For 11 crystals of space group C222, band gaps were computed using HSE06@PBE in GPAW, and the results are collected below. Structures used here were first relaxed at the PBEsol level. Unlike the other columns, the mean atomic mass needs no calculation, only the formula.

| crystal | mean atomic mass (u) | band gap (eV) |
|---|---|---|
| Ga6AsP5 | 54.01 | 2.117 |
| Si2SnO6 | 30.10 | 5.149 |
| ZnBe2H6 | 9.94 | 6.351 |
| In6AsP5 | 76.56 | 1.156 |
| Y3AlIn4N8 | 54.06 | 1.785 |
| Al5InSb6 | 81.69 | 1.662 |
| ZnCdHgSe3 | 102.55 | 1.005 |
| Al3AsP2 | 36.30 | 2.029 |
| Al6AsP5 | 32.64 | 2.161 |
| Si2CO6 | 18.24 | 7.900 |
| MgBe2H6 | 5.38 | 6.048 |

The mean atomic mass mostly runs against the band gap here, with some exceptions. Not every pair fits. Si2CO6 has 7.900 eV for the band gap and MgBe2H6 has 6.048 eV, but the mean atomic mass of Si2CO6 (18.24 u) is higher than that of MgBe2H6 (5.38 u). Series with one element replaced by the next heavier one in its group: Al6AsP5 2.161 eV, Ga6AsP5 2.117 eV, In6AsP5 1.156 eV. The band gap decreases at each step. At 7.900 eV, the band gap of Si2CO6 is the largest in the set, while ZnCdHgSe3 sits at the bottom with 1.005 eV.